Films that contain selenium compared by electron affinity, ionisation energy and band gap

Calculations with rSCAN in VASP provide the electron affinity, ionisation energy and band gap of the 10 films that contain selenium shown in the table below. The structures used here are those obtained from a previous relaxation with r2SCAN.

| crystal | crystal structure | film | electron affinity (eV) | ionisation energy (eV) | band gap (eV) |
|---|---|---|---|---|---|
| Zn3TeSeS(100) | Imm2 | 8.1 Å | 3.619 | 5.6 | 1.976 |
| CdPbSe2(10-10) | P6_3mc | 3.7 Å | 3.826 | 5.3 | 1.511 |
| ZnCu2GeSe2S2(110) | Pmn2_1 | 10.0 Å | 3.847 | 5.1 | 1.262 |
| Mg5Te3Se2(100) | C2/m | 13.7 Å | 3.780 | 5.5 | 1.688 |
| MgSe(110) | zinc blende | 6.3 Å | 3.098 | 6.2 | 3.083 |
| BeSe(110) | zinc blende | 20.1 Å | 3.459 | 6.2 | 2.787 |
| Sc2Ge2Te4Se(010) | Cm | 11.5 Å | 3.842 | 5.2 | 1.322 |
| BeCd4Te3Se2(010) | Cm | 8.7 Å | 3.858 | 5.8 | 1.972 |
| Mg3Se2S(11-20) | P3m1 | 4.1 Å | 3.107 | 6.4 | 3.296 |
| KHgSe(001) | C2/m | 7.2 Å | 2.385 | 3.5 | 1.157 |

- Mg3Se2S(11-20) stands at the upper end of the range, with an ionisation energy of 6.4 eV, and KHgSe(001) at the lower end, with 3.5 eV.
- A larger band gap is, for the most part, accompanied by a higher ionisation energy.
- Zn3TeSeS(100) departs from this tendency. Its band gap is larger than that of BeCd4Te3Se2(010) (1.976 eV against 1.972 eV), yet its ionisation energy is lower (5.6 eV against 5.8 eV).
- Of the crystals in the table, 3 contain magnesium. Their mean ionisation energy is 6.0 eV, while that of the remaining crystals is 5.2 eV.